Calculated outward shift of the neighbours and defect formation energy for point defects in crystals that contain lithium

Here are 14 point defects in crystals that contain lithium with their outward shift of the neighbours and defect formation energy. These values come from PET-OMat-S calculations run in UPET 0.3.1.

| crystal | crystal structure | defect | mean outward shift of neighbours (Å) | defect formation energy (eV) |
|---|---|---|---|---|
| Li3Au | Fm-3m | Li-on-Au antisite, cell of 32 atoms | 0.098 | 2.3 |
| Li2ReCl6 | – | Re-on-Li antisite, sheet, cell of 36 atoms | -0.143 | 6.0 |
| K4Li2AsP | Amm2 | Li vacancy, −3% biaxial strain in the (001) plane, cell of 31 atoms | 0.189 | 1.4 |
| Li3Mg2 | C2/m | Li-on-Mg antisite, cell of 35 atoms | -0.015 | -0.1 |
| Li2AuGe | F-43m | Li-on-Au antisite, cell of 32 atoms | 0.000 | 0.6 |
| Li2CdAu | Heusler | Cd-on-Au antisite, cell of 32 atoms | 0.070 | 0.8 |
| LiTa2AgTe6 | C2/m | Te vacancy (next to 2 Li, 3 Ta and 7 Te), cell of 29 atoms | 0.098 | 1.1 |
| LiAl2Ir | Heusler | Ir vacancy, cell of 31 atoms | 0.050 | 3.1 |
| Li2ZnCdP2 | R3m | Zn vacancy, cell of 23 atoms | 0.086 | 2.4 |
| LiAg3O2 | Ibam | Ag vacancy (8-fold site), cell of 23 atoms | 0.102 | 0.5 |
| KNaLi2Se2 | P4mm | Na-on-K antisite, cell of 24 atoms | -0.044 | 0.1 |
| Li2S | antifluorite | Li vacancy, cell of 47 atoms | 0.182 | 0.5 |
| Li2HgI4 | P-42m | Li vacancy, cell of 27 atoms | -0.059 | 3.0 |
| Li6BrClO2 | P4/mmm | Br-on-Cl antisite, cell of 40 atoms | 0.028 | 0.7 |

There is no clear trend linking outward shift of the neighbours and defect formation energy among the entries here. If you sort by defect formation energy, the Re-on-Li antisite in Li2ReCl6 comes out on top with 6.0 eV and the Li-on-Mg antisite in Li3Mg2 at the bottom with -0.1 eV. All defects here are neutral. Their energies refer to atoms exchanged with the pure elements.